Each of the 8 films that contain silicon below is given with its work function, density of states near the Fermi level and mean nearest-neighbour distance. These were calculated with PBEsol in VASP 6.6.1.

```
crystal          crystal structure                     film  work function (eV)  DOS within 0.2 eV of the Fermi level (states/eV per atom)  mean nearest-neighbour distance (Å)
PdPtSi2(010)                Pmn2_1                   16.7 Å               4.939                                                      0.363                                2.413
PdSi(001)                     Pnma                   12.2 Å               4.620                                                      0.399                                2.420
ZrIr2MoSi2(010)             Pmc2_1                   21.7 Å               3.900                                                      0.621                                2.468
W3Si4Ge2(001)                 C2/m                    4.5 Å               4.812                                                      0.497                                2.500
TiSi2(001)                       –   8 Å, Ti at the surface               3.788                                                      0.773                                2.508
Hf2TaSi3(001)                    –   8 Å, Ta at the surface               4.422                                                      0.662                                2.515
WMo2Si6(001)                     –  10 Å, Mo at the surface               4.845                                                      0.493                                2.552
HfSi(110)                NiAs type                    9.7 Å               4.503                                                      0.338                                2.649
```

The density of states near the Fermi level is highest for TiSi2(001) (0.773 states/eV per atom) and lowest for HfSi(110) (0.338 states/eV per atom). Where the density of states near the Fermi level is higher, the work function is mostly smaller. Not every pair fits. For WMo2Si6(001) the density of states near the Fermi level is 0.493 states/eV per atom, for HfSi(110) it is 0.338 states/eV per atom, so WMo2Si6(001) has the higher density of states near the Fermi level. Its work function, 4.845 eV, is still larger than that of HfSi(110), 4.503 eV.